# Calculated maximum shift of a host atom, density of states near the Fermi level and outward shift of the neighbours of point defects in crystals that contain tantalum

In this table, 21 point defects in crystals that contain tantalum appear with their maximum shift of a host atom, density of states near the Fermi level and outward shift of the neighbours. None of the numbers were measured. All were calculated with PBEsol in Quantum ESPRESSO.

| crystal | crystal structure | defect | max. shift of a host atom (Å) | DOS within 0.4 eV of the Fermi level (states/eV per atom) | mean outward shift of neighbours (Å) |
|---|---|---|---|---|---|
| TaSiC2 | P3m1 | Si vacancy (site 3 of 3), cell of 35 atoms | 0.373 | 0.34 | 0.320 |
| TaWC2 | Pmm2 | Ta vacancy, cell of 31 atoms | 0.157 | 0.47 | 0.136 |
| TaNbN2 | P-6m2 | Nb vacancy, cell of 35 atoms | 0.157 | 0.22 | 0.105 |
| TiTaNb2N4 | P3m1 | Ta vacancy, cell of 31 atoms | 0.206 | 0.37 | 0.094 |
| TaNb3C4 | Pm-3m | C vacancy (next to 4 Nb and 2 Ta), cell of 31 atoms | 0.103 | 0.37 | 0.093 |
| TaNb2N3 | P-6m2 | Ta vacancy, cell of 23 atoms | 0.111 | 0.28 | 0.085 |
| Hf2Ta3C5 | C2/m | Ta vacancy (site 2 of 2), cell of 29 atoms | 0.155 | 0.22 | 0.083 |
| ZrTa4C5 | I4/m | Ta vacancy, cell of 29 atoms | 0.114 | 0.26 | 0.068 |
| Hf2TaC3 | P-3m1 | C vacancy (next to 3 Hf and 3 Ta), cell of 23 atoms | 0.083 | 0.24 | 0.067 |
| Ta5NbN6 | P-6 | Ta vacancy (site 3 of 4), cell of 35 atoms | 0.103 | 0.20 | 0.062 |
| TaWN2 | Pmm2 | W vacancy, cell of 31 atoms | 0.076 | 0.23 | 0.060 |
| TaNiSi | half-Heusler | Ta vacancy, cell of 23 atoms | 0.085 | 0.40 | 0.041 |
| Ta4C3 | R3m | C vacancy (site 3 of 3), cell of 27 atoms | 0.097 | 0.33 | 0.020 |
| TaNbC2 | P-6m2 | C vacancy (next to 3 Nb and 2 Ta), cell of 31 atoms | 0.116 | 0.40 | 0.019 |
| TaNbCN | Amm2 | Ta vacancy (site 1 of 3), cell of 23 atoms | 0.155 | 0.35 | 0.009 |
| TaWMo2Si8 | Pmmm | Si vacancy (next to 4 Mo, 5 Si and 1 Ta), cell of 23 atoms | 0.126 | 0.35 | 0.002 |
| Ta2WMoN4 | P3m1 | W-on-Ta antisite (site 2 of 2), cell of 32 atoms | 0.013 | 0.30 | -0.011 |
| Ta2NbN3 | P-6 | N vacancy, cell of 35 atoms | 0.095 | 0.20 | -0.017 |
| TaW6Mo | P2/m | Mo-on-Ta antisite, cell of 32 atoms | 0.023 | 0.45 | -0.018 |
| TaMo | R-3m | Mo-on-Ta antisite (next to 2 Mo and 6 Ta), cell of 32 atoms | 0.031 | 0.69 | -0.026 |
| TaNbAl6 | C2/m | Al vacancy (next to 8 Al, 2 Nb and 2 Ta), cell of 23 atoms | 0.067 | 0.36 | -0.027 |

Between density of states near the Fermi level and outward shift of the neighbours there is no evident trend across the listed crystals. The 4 crystals that contain molybdenum have a mean density of states near the Fermi level of 0.45 states/eV per atom. For the others, the mean is 0.31 states/eV per atom.